**Point defects in crystals that contain ruthenium: substitution energy and density of states near the Fermi level**

The table below gives the substitution energy and density of states near the Fermi level of 8 point defects in crystals that contain ruthenium. All values were obtained from PBEsol calculations carried out in Quantum ESPRESSO 7.5.

```
crystal    crystal structure                      defect  substitution energy (eV)  DOS within 0.4 eV of the Fermi level (states/eV per atom)
RuSi               CsCl type  Al-doped, cell of 32 atoms                      -0.4                                                        0.1
Al6Cu2Ru               P-3m1  Pd-doped, cell of 36 atoms                      -1.3                                                        0.4
LaAl2Ru2B             P4/mmm  Pt-doped, cell of 24 atoms                      -0.3                                                        0.4
LaRu2P2               I4/mmm  Co-doped, cell of 25 atoms                       0.3                                                        0.5
NbAl2Ru                I-4m2  Ag-doped, cell of 32 atoms                       1.5                                                        0.6
TiRuGe                P4/nmm  Zn-doped, cell of 24 atoms                       1.5                                                        0.6
TiTaRu2               P4/mmm  Nb-doped, cell of 32 atoms                       1.3                                                        0.9
TaRu3             Cu3Au type  Mo-doped, cell of 32 atoms                       0.7                                                        1.1
```

The substitution energy and the density of states near the Fermi level broadly increase together across the table. Ag-doped NbAl2Ru and Mo-doped TaRu3 depart from this pattern: with 1.5 eV against 0.7 eV, Ag-doped NbAl2Ru has the higher substitution energy, yet its density of states near the Fermi level of 0.6 states/eV per atom is lower than the 1.1 states/eV per atom found for Mo-doped TaRu3. Defect energies refer to neutral defects and to atoms exchanged with the pure elements.